For 14 crystals with the rutile structure that contain oxygen, the formation energy, volume per atom and lattice parameter c were calculated with PBEsol using VASP, and the results are collected in the table below.

\begin{tabular}{lrrr}
\hline
crystal & formation energy (eV/atom) & volume per atom (Å³) & c (Å) \\
\hline
IrO2 & -0.892 & 10.608 & 3.165 \\
Li2O & -1.830 & 9.394 & 3.065 \\
TaO2 & -2.682 & 11.680 & 2.857 \\
GeO2 & -1.789 & 9.426 & 2.887 \\
TeO2 & -0.917 & 14.386 & 3.389 \\
K2O & -1.035 & 25.403 & 4.159 \\
ZrO2 & -3.494 & 12.734 & 3.243 \\
MnO2 & -1.737 & 9.037 & 2.832 \\
Cs2O & -0.998 & 34.557 & 4.285 \\
PtO2 & -0.564 & 10.900 & 3.204 \\
TiO2 & -3.145 & 10.352 & 2.943 \\
HfO2 & -3.632 & 12.336 & 3.198 \\
SiO2 & -2.822 & 7.867 & 2.683 \\
ThO2 & -3.777 & 16.984 & 3.728 \\
\hline
\end{tabular}

In most cases, a larger lattice parameter c is accompanied by a larger volume per atom. Li2O departs from this tendency: its lattice parameter c is larger than that of TaO2 (3.065 Å against 2.857 Å), yet its volume per atom is smaller (9.394 Å³ against 11.680 Å³). In the sequence TiO2 10.352 Å³, ZrO2 12.734 Å³, HfO2 12.336 Å³, where only one element changes down a group, the volume per atom rises at some steps and falls at others. Of the crystals in the table, Cs2O has the largest volume per atom (34.557 Å³) and SiO2 the smallest (7.867 Å³).